The table lists the band gap and formation energy of 7 crystals of space group P2/m that contain chlorine, calculated with r2SCAN in GPAW. The mean atomic mass requires no calculation beyond the formula.

| crystal | mean atomic mass (u) | band gap (eV) | formation energy (eV/atom) |
|---|---|---|---|
| AlCdS2Cl | 47.79 | 1.80 | -0.9538 |
| ScCdS2Cl | 51.39 | 1.60 | -1.3805 |
| GaCdS2Cl | 56.34 | 1.15 | -0.7147 |
| InCdS2Cl | 65.36 | 1.09 | -0.7738 |
| TiPtP2Cl2 | 62.63 | 0.00 | -0.4908 |
| HfPtP2Cl2 | 84.40 | 0.00 | -0.5934 |
| ZrPtP2Cl2 | 69.86 | 0.00 | -0.6222 |

A larger band gap generally goes with a lower formation energy. An exception: AlCdS2Cl, with a larger band gap than ScCdS2Cl (1.80 eV against 1.60 eV), has a formation energy of -0.9538 eV/atom, which is higher than the -1.3805 eV/atom of ScCdS2Cl. Series with one element going down a group: AlCdS2Cl -0.9538 eV/atom, GaCdS2Cl -0.7147 eV/atom, InCdS2Cl -0.7738 eV/atom. The formation energy changes direction along it.